For this table I ran CP2K with PBEsol on 11 crystals of space group P-3m1 and took their formation energies from the output. Unlike the other columns, the mean atomic mass needs no calculation. The formula determines it.

```
crystal       mean atomic mass (u)  formation energy (eV/atom)
Ba2SrNb3O9                   52.33                      -2.939
BaSr2Nb3O9                   49.02                      -2.933
Mg3SeO2                      30.65                      -1.939
HfNb2CN2                     67.39                      -1.360
Ba2Ag2BiSb                  136.86                      -0.682
Zr3Hf3Al6C10                 49.60                      -0.618
AlAuS2                       72.02                      -0.429
AlAuSe2                      95.47                      -0.256
AlAuTe2                     119.79                      -0.179
ZnNi2HgSb4                  108.80                      -0.049
Mn2ZnHgSb4                  107.86                       0.070
```

The spread in formation energy is set by Mn2ZnHgSb4, at 0.070 eV/atom, and Ba2SrNb3O9, at -2.939 eV/atom. As far as I can see, formation energy and mean atomic mass tend to rise together here. AlAuSe2 and Ba2Ag2BiSb don't fit the trend. Although AlAuSe2 has the higher formation energy (-0.256 eV/atom versus -0.682 eV/atom), its mean atomic mass is lower: 95.47 u against 136.86 u. When only one element is replaced by the next one down its group, I see the formation energy increase each time: AlAuS2 -0.429 eV/atom, AlAuSe2 -0.256 eV/atom, AlAuTe2 -0.179 eV/atom.